Below you will find 12 crystals of two elements with their minimum optical phonon frequency and longitudinal speed of sound, all of them computed with PBE+D3(BJ) in CP2K.

| crystal | min. optical phonon at Γ (cm⁻¹) | longitudinal speed of sound (km/s) |
|---|---|---|
| ZnS (wurtzite) | 62.9 | 5.370 |
| Sn3N4 (P6_3/m) | -63.2 | 5.006 |
| Ba3Si2 (P4_32_12) | 34.5 | 3.478 |
| Ge3Pb (P3m1) | 30.4 | 3.437 |
| ZnTe (wurtzite) | 39.9 | 3.764 |
| ZnSe (wurtzite) | 44.2 | 4.337 |
| InN (wurtzite) | 81.9 | 5.407 |
| SrAu2 (P6/mmm) | 51.6 | 2.833 |
| InSn (NiAs type) | 73.2 | 2.847 |
| InSb (wurtzite) | 20.8 | 3.469 |
| Cu2O (Pn-3m) | 64.0 | 4.600 |
| Ba3Ge2 (P4_32_12) | 30.1 | 3.112 |

Of all the crystals here, InN has the highest longitudinal speed of sound (5.407 km/s), while SrAu2 has the lowest (2.833 km/s). In this table, the minimum optical phonon frequency and the longitudinal speed of sound are not related in any clear way. A negative entry in the phonon frequencies is not an error. It marks an imaginary frequency, which means this form of the structure is not stable.